For 10 crystals that contain cerium, we calculated the mean nearest-neighbour distance and formation energy with MACE-MPA-0, using MACE, and the results are collected in the table below. No calculation is needed for the mean atomic mass, which follows from the formula of each crystal.

| crystal | mean nearest-neighbour distance (Å) | mean atomic mass (u) | formation energy (eV/atom) |
|---|---|---|---|
| Ce2Zn17 (R-3m) | 2.65 | 73 | -0.229 |
| CeSnO4 (P4/mmm) | 2.28 | 54 | -2.524 |
| CeGaO3 (cubic perovskite) | 2.11 | 52 | -2.642 |
| Na2CeYSe4 (C2/m) | 2.95 | 74 | -1.670 |
| Ce3SnO8 (P4/mmm) | 2.32 | 56 | -3.074 |
| Sr2CeSnO6 (P4/mmm) | 2.27 | 53 | -2.771 |
| CeNiSn (Pnma) | 2.72 | 106 | -0.589 |
| CeIr5 (P6/mmm) | 2.73 | 184 | -0.351 |
| Ce2TaPO8 (Cm) | 1.90 | 52 | -2.950 |
| CePt2Si2 (P4/nmm) | 2.61 | 117 | -1.097 |

- Of all the entries, Ce2Zn17 reaches the highest formation energy, -0.229 eV/atom, whereas Ce3SnO8 shows the lowest, -3.074 eV/atom.
- There is a broad tendency for the mean atomic mass to be higher in crystals whose formation energy is higher.
- Compare Ce2Zn17 with CePt2Si2. The formation energy is higher for Ce2Zn17 (-0.229 eV/atom against -1.097 eV/atom), but the mean atomic mass of Ce2Zn17 is lower (73 u against 117 u).
- The same kind of exception also appears for CeGaO3 and Ce3SnO8, where the higher formation energy belongs to CeGaO3 (-2.642 eV/atom against -3.074 eV/atom) and yet the mean atomic mass of CeGaO3 is lower, at 52 u compared with 56 u for Ce3SnO8.